The table below lists effective electron mass, band gap and effective hole mass for 9 crystals of space group Imm2, calculated with LDA in VASP. The structures used here come from earlier relaxations with r2SCAN.

| crystal | electron mass (mₑ) | band gap (eV) | hole mass (mₑ) |
|---|---|---|---|
| LuYAl2O6 | 0.766 | 4.39 | 1.025 |
| ZrHfSi2O8 | 1.207 | 2.93 | 1.740 |
| HfSi2SnO8 | 0.348 | 2.92 | 1.569 |
| Hf2SiGeO8 | 0.434 | 2.39 | 1.689 |
| LuYIn2O6 | 0.359 | 1.97 | 1.311 |
| HfSi2PbO8 | 0.289 | 1.42 | 1.690 |
| Ti2SiGeO8 | 1.199 | 1.29 | 1.587 |
| Zn5TeSe3S | 0.088 | 0.87 | 0.221 |
| ZnCd2Te2Se | 0.043 | 0.35 | 0.100 |

Crystals with a larger band gap tend to have a larger effective electron mass as well, though not in every case. HfSi2SnO8 and Ti2SiGeO8 go against this tendency. HfSi2SnO8 has the larger band gap (2.92 eV against 1.29 eV), yet its effective electron mass is smaller (0.348 mₑ against 1.199 mₑ). Taking the 5 crystals that contain silicon separately, their mean effective electron mass comes to 0.695 mₑ, while the others average 0.314 mₑ.